For 14 films that contain oxygen we calculated the surface energy and mean nearest-neighbour distance with SevenNet-l3i5 in SevenNet, and the results are in the table below.

```
crystal           crystal structure    film  surface energy (J/m²)  mean nearest-neighbour distance (Å)
La2S2O(010)                    Pnma   8.1 Å                    0.8                                 2.50
SnO2(100)                    rutile  12.1 Å                    1.1                                 2.07
HfO2(101)                  P4_2/nmc  14.6 Å                    1.1                                 2.06
YTaO4(100)                    I-4m2   6.0 Å                    0.8                                 1.98
Ta2O5(010)                     Cmmm  19.5 Å                    0.7                                 1.95
TiIrO4(010)                    Cmmm  12.9 Å                    0.7                                 1.94
HfTiO4(100)                   I-4m2   9.7 Å                    0.8                                 1.94
ZnO(110)                zinc blende   6.4 Å                    0.9                                 1.93
GeSnO4(100)                 P-42_1m   9.2 Å                    0.9                                 1.92
AlInCu2O4(10-10)              P-3m1   5.4 Å                    0.5                                 1.89
ScAl3O6(10-10)                P-3m1  10.9 Å                    1.1                                 1.87
TiO2(001)                      C2/m  12.7 Å                    0.4                                 1.87
AlInO3(010)                      Cc   9.2 Å                    1.2                                 1.81
KCaCO3F(11-20)                P-6m2  10.3 Å                    0.4                                 1.79
```

The mean nearest-neighbour distance ranges from 1.79 Å for KCaCO3F(11-20) up to 2.50 Å for La2S2O(010). We see no clear connection between the mean nearest-neighbour distance and the surface energy here.